# Minimum direct gap, surface energy, ionisation energy and mean nearest-neighbour distance of films that contain nitrogen, calculated

Scope: 13 films that contain nitrogen. Quantities: minimum direct gap, surface energy, ionisation energy and mean nearest-neighbour distance. All were calculated with PBEsol in Quantum ESPRESSO.

\begin{tabular}{lrrrrrr}
\hline
crystal & crystal structure & film & minimum direct gap (eV) & surface energy (J/m²) & ionisation energy (eV) & mean nearest-neighbour distance (Å) \\
\hline
Na2LiN3O6(010) & Imm2 & 10.3 Å & 2.5 & 0.189 & 5.2 & 1.5197 \\
Li3N(10-10) & P6/mmm & 12.5 Å & 1.2 & 0.571 & 2.8 & 2.0027 \\
AlGaInN3(010) & Cm & 8.1 Å & 1.2 & 1.834 & 5.4 & 1.9043 \\
ZnSiN2(010) & Pna2\_1 & 9.4 Å & 2.7 & 2.181 & 6.1 & 1.7763 \\
NaN3(100) & C2/m & 17.7 Å & 4.0 & 0.152 & 5.5 & 1.5033 \\
YAlN2(11-20) & P3m1 & 6.9 Å & 1.9 & 0.985 & 4.0 & 1.9652 \\
BN(110) & zinc blende & 14.0 Å & 2.9 & 3.199 & 6.7 & 1.5337 \\
Al2GaN3(010) & Imm2 & 18.7 Å & 2.6 & 2.431 & 5.7 & 1.8804 \\
AlBPN(11-20) & P3m1 & 7.9 Å & 1.7 & 1.431 & 5.2 & 1.7061 \\
Si2GeN4(100) & P2\_1/m & 13.5 Å & 1.7 & 2.193 & 6.9 & 1.7361 \\
Ti2N2O(010) & Cc & 7.7 Å & 1.8 & 1.309 & 6.3 & 1.8685 \\
GaAlN2(11-20) & P3m1 & 6.3 Å & 2.3 & 2.101 & 5.9 & 1.8444 \\
SrZnNF(100) & P4/nmm & 3.7 Å & 1.0 & 0.703 & 3.1 & 2.1854 \\
\hline
\end{tabular}

Sorting by minimum direct gap roughly reverses the order by mean nearest-neighbour distance. A larger minimum direct gap mostly means a smaller mean nearest-neighbour distance. An exception: Al2GaN3(010) has a larger minimum direct gap than AlBPN(11-20) (2.6 eV, 1.7 eV), but a larger mean nearest-neighbour distance (1.8804 Å, 1.7061 Å). The same kind of exception occurs for YAlN2(11-20) and Si2GeN4(100). YAlN2(11-20) has the larger minimum direct gap, 1.9 eV compared with 1.7 eV. Its mean nearest-neighbour distance, however, is larger, 1.9652 Å compared with 1.7361 Å. The minimum direct gap ranges from 1.0 eV for SrZnNF(100) to 4.0 eV for NaN3(100).